Listed below are the calculated mean nearest-neighbour distance, Young's modulus, formation energy and density of 11 crystals of space group Cm that contain sulfur. All values come from PET-OMat-S calculations carried out in UPET.

\begin{tabular}{lrrrr}
\hline
crystal & mean nearest-neighbour distance (Å) & Young's modulus (GPa) & formation energy (eV/atom) & density (g/cm³) \\
\hline
Mg3Cd3SeS5 & 2.506 & 48 & -1.009 & 3.6 \\
CaMnSeS & 2.727 & 75 & -1.232 & 3.9 \\
Zn3Cd2Se2S3 & 2.424 & 63 & -0.706 & 4.7 \\
Zn3Cd3TeSe3S2 & 2.510 & 54 & -0.615 & 5.1 \\
Zn4CdTe2Se2S & 2.498 & 59 & -0.596 & 5.2 \\
MnZnS2 & 2.373 & 63 & -0.683 & 3.6 \\
Cd12Te2Se9S & 2.679 & 40 & -0.592 & 5.3 \\
Zn3HgSe2S2 & 2.443 & 63 & -0.578 & 5.5 \\
GaInS3 & 2.315 & 32 & -0.597 & 3.7 \\
NaGaHg2Se3S & 2.492 & 32 & -0.520 & 5.6 \\
Zn3Ga3Sb2AsS3 & 2.443 & 78 & -0.425 & 4.7 \\
\hline
\end{tabular}

The density and the Young's modulus show no clear relation in this table.

Whether all of these crystals can actually be made is not settled by calculations of this kind, and some exist only on paper.